MACE was used with MACE-MPA-0 to calculate the mean nearest-neighbour distance and minimum optical phonon frequency of 19 crystals of space group Pmmn. The table gives the results.

<table>
<tr><th>crystal</th><th>mean nearest-neighbour distance (Å)</th><th>min. optical phonon at Γ (cm⁻¹)</th></tr>
<tr><td>NaMg</td><td>3.31</td><td>63</td></tr>
<tr><td>Cs3AgGe4</td><td>3.03</td><td>18</td></tr>
<tr><td>Ag3Sn</td><td>2.99</td><td>53</td></tr>
<tr><td>Cs3CuGe4</td><td>2.96</td><td>19</td></tr>
<tr><td>HgTe4S</td><td>2.83</td><td>-31</td></tr>
<tr><td>Hg2SeS</td><td>2.80</td><td>-105</td></tr>
<tr><td>TiAgPd2</td><td>2.78</td><td>88</td></tr>
<tr><td>FePd3</td><td>2.72</td><td>87</td></tr>
<tr><td>TiTaSiGe</td><td>2.59</td><td>-41</td></tr>
<tr><td>VPd4Si</td><td>2.52</td><td>-67</td></tr>
<tr><td>TiNi2Ge</td><td>2.51</td><td>102</td></tr>
<tr><td>Pd4SiPb</td><td>2.48</td><td>-100</td></tr>
<tr><td>NbNi2Ge</td><td>2.48</td><td>71</td></tr>
<tr><td>Ni3Si2Ge</td><td>2.37</td><td>105</td></tr>
<tr><td>Hf2SiC</td><td>2.34</td><td>34</td></tr>
<tr><td>HfNb3C4</td><td>2.26</td><td>91</td></tr>
<tr><td>ZnCuO2</td><td>2.13</td><td>-133</td></tr>
<tr><td>Sr2CaWO6</td><td>2.11</td><td>-160</td></tr>
<tr><td>CrAl2N3</td><td>2.02</td><td>110</td></tr>
</table>

- The table shows no clear relation between the minimum optical phonon frequency and the mean nearest-neighbour distance.
- In minimum optical phonon frequency, CrAl2N3 leads the table with 110 cm⁻¹. Sr2CaWO6 comes last with -160 cm⁻¹.
- 3 crystals in the table contain nickel. Their mean minimum optical phonon frequency is 93 cm⁻¹. The others average -5 cm⁻¹.

The phonon table lists imaginary frequencies as negative numbers. Any such value means the structure is not stable in this arrangement.